Calculated minimum direct gaps of crystals of three elements

This table holds calculated minimum direct gaps of 10 crystals of three elements. Method: PBE, program: Quantum ESPRESSO 7.5. The structures used here are PBEsol relaxations. Mean atomic mass is fixed by the formula, so it is not a result of these calculations.

| crystal | structure | mean atomic mass (u) | minimum direct gap (eV) |
|---|---|---|---|
| Al2PN | Cm | 24.7 | 0.617 |
| ZrTi2O6 | C222 | 31.4 | 3.879 |
| ZrTiO4 | P2/c | 33.8 | 2.891 |
| ZrTiO4 | P-4m2 | 33.8 | 2.474 |
| SrTiO3 | I4/mcm | 36.7 | 2.025 |
| MgHfO3 | R32 | 50.2 | 4.900 |
| BiFeO3 | R3c | 62.6 | 1.001 |
| Hf2SiN4 | Imma | 63.0 | 1.419 |
| HfNF | half-Heusler | 70.5 | 4.274 |
| LaWN3 | R3c | 73.0 | 1.236 |

MgHfO3 has the largest minimum direct gap in the table, 4.900 eV, and Al2PN the smallest, 0.617 eV. The mean atomic mass does not follow the minimum direct gap in any clear way here. 3 crystals here contain hafnium. Their minimum direct gap averages 3.531 eV, against 2.018 eV for the others.